This section reports calculated formation energy and density for 8 crystals that contain calcium. All values come from MACE-MPA-0+D3(BJ) calculations carried out in MACE.

```
crystal            structure  formation energy (eV/atom)  density (g/cm³)
BaCaHfSnO6               I-4                     −3.0343             6.95
SrCaHfSnO6             F-43m                     −3.0006             6.39
CaHfAl2O6             P4/mmm                     −3.1531             6.27
CaSnO3      cubic perovskite                     −2.3498             5.19
Ca2TeSe                 R-3m                     −1.9009             4.22
CaMgFeH6               F-43m                     −0.5533             2.96
Ca3N2                   R-3c                     −0.9490             2.79
K2CaH2Br2             P4/mmm                     −1.3068             2.42
```

There is a general tendency for the density to be lower where the formation energy is higher, although the pattern is not strict. An exception is CaMgFeH6 compared with K2CaH2Br2: although the formation energy of CaMgFeH6 is higher (−0.5533 eV/atom against −1.3068 eV/atom), its density is higher (2.96 g/cm³ against 2.42 g/cm³). The formation energy ranges from −3.1531 eV/atom for CaHfAl2O6 up to −0.5533 eV/atom for CaMgFeH6. Among the crystals that contain oxygen, 4 in all, the mean formation energy comes to −2.8845 eV/atom, whereas the other entries give a mean of −1.1775 eV/atom.